Computed values for crystals that contain palladium: volume per atom, density of states near the Fermi level and formation energy

Calculations with r2SCAN in the unnamed plane-wave code gave the volume per atom, density of states near the Fermi level and formation energy of 11 crystals that contain palladium. The table below shows the results.

| crystal | structure | volume per atom (Å³) | DOS within 0.2 eV of the Fermi level (states/eV per atom) | formation energy (eV/atom) |
|---|---|---|---|---|
| CoPd5C2 | C2 | 12.498 | 0.50 | 0.20 |
| Pd2Si3Ge | F222 | 15.398 | 0.37 | 0.10 |
| CuPdSn8 | C222 | 24.049 | 0.36 | -0.01 |
| Pd3Rh5W | Imm2 | 14.225 | 0.95 | -0.08 |
| Ni3Pd3Sn2 | Pmm2 | 14.422 | 0.54 | -0.24 |
| PdPtRu2Si2 | P-6m2 | 13.598 | 0.56 | -0.31 |
| NbPd3 | I4/mmm | 15.268 | 0.45 | -0.45 |
| TaPd2 | I4/mmm | 15.784 | 0.43 | -0.45 |
| Zr3Al3Ag2Pd | P-62m | 18.326 | 0.45 | -0.48 |
| ScPd7As2 | I4/mmm | 16.309 | 0.40 | -0.62 |
| PdRuO2 | R-3m | 11.476 | 0.80 | -0.69 |

The table shows a tendency. The larger the volume per atom, the lower the density of states near the Fermi level, in most cases. Zr3Al3Ag2Pd and Pd2Si3Ge are an exception. Zr3Al3Ag2Pd has the larger volume per atom (18.326 Å³ against 15.398 Å³). Yet its density of states near the Fermi level is higher, at 0.45 states/eV per atom against 0.37 states/eV per atom. The volume per atom is almost equal for Pd3Rh5W (14.225 Å³) and Ni3Pd3Sn2 (14.422 Å³). The density of states near the Fermi level is not: 0.95 states/eV per atom against 0.54 states/eV per atom.